Crystals of space group C2/m that contain titanium: mean nearest-neighbour distance and density

Calculations with PBEsol in Quantum ESPRESSO give the mean nearest-neighbour distance and density of the 11 crystals of space group C2/m that contain titanium shown in the table. The mean atomic mass is not a result of the calculations. It follows directly from the chemical formula.

```
crystal    mean atomic mass (u)  mean nearest-neighbour distance (Å)  density (g/cm³)
HfTi                     113.18                                2.936            9.767
TiNi4W                    77.75                                2.522           10.815
Sc2Ti2Se7                 67.13                                2.458            4.227
Ti3Al2Co2                 45.06                                2.506            5.447
ZrTiSi4                   41.91                                2.511            4.596
Sc2Ti2S7                  37.28                                2.331            2.681
ZrTi6N7                   34.03                                2.087            5.839
ZrTi7N8                   33.65                                2.090            5.799
Ti4CN3                    30.69                                2.105            5.400
Ti2CN                     30.44                                2.118            5.277
Sc2Ti2O7                  27.06                                1.869            3.467
```

Crystals with a larger mean nearest-neighbour distance tend to have a higher mean atomic mass as well. The trend does not hold for every pair. Ti2CN has the larger mean nearest-neighbour distance (2.118 Å against 2.087 Å), yet its mean atomic mass is lower than that of ZrTi6N7 (30.44 u against 34.03 u). The tendency fails for ZrTiSi4 and Sc2Ti2Se7 too. Although the mean nearest-neighbour distance of ZrTiSi4, 2.511 Å, is larger than that of Sc2Ti2Se7, 2.458 Å, the mean atomic mass of ZrTiSi4, 41.91 u, is lower than that of Sc2Ti2Se7, 67.13 u. Consider Sc2Ti2O7 1.869 Å, Sc2Ti2S7 2.331 Å, Sc2Ti2Se7 2.458 Å. Only one element is exchanged, each time for the next one down the group, and the mean nearest-neighbour distance rises every time.